So far, 8 crystals of space group P-3m1 have been calculated with PBE in GPAW, and their density and effective hole mass are listed in the table.

```
crystal     density (g/cm³)  hole mass (mₑ)
CeAg2As2                7.5            0.89
Ba2MgF6                 4.4            6.87
MgAl2C2                 2.9            0.61
Ba2MgCl6                3.2            4.07
RbLiCu2Te2              5.3            0.23
Sr3HfTi2O9              5.8            1.24
ZrHf2O6                 9.1            0.72
Ba2MgBr6                4.1            3.56
```

For effective hole mass, the range runs from 0.23 mₑ for RbLiCu2Te2 up to 6.87 mₑ for Ba2MgF6. As far as this table goes, knowing the effective hole mass says little about the density.

Usually, PBE overestimates volumes slightly compared with measurements, so the densities come out slightly low.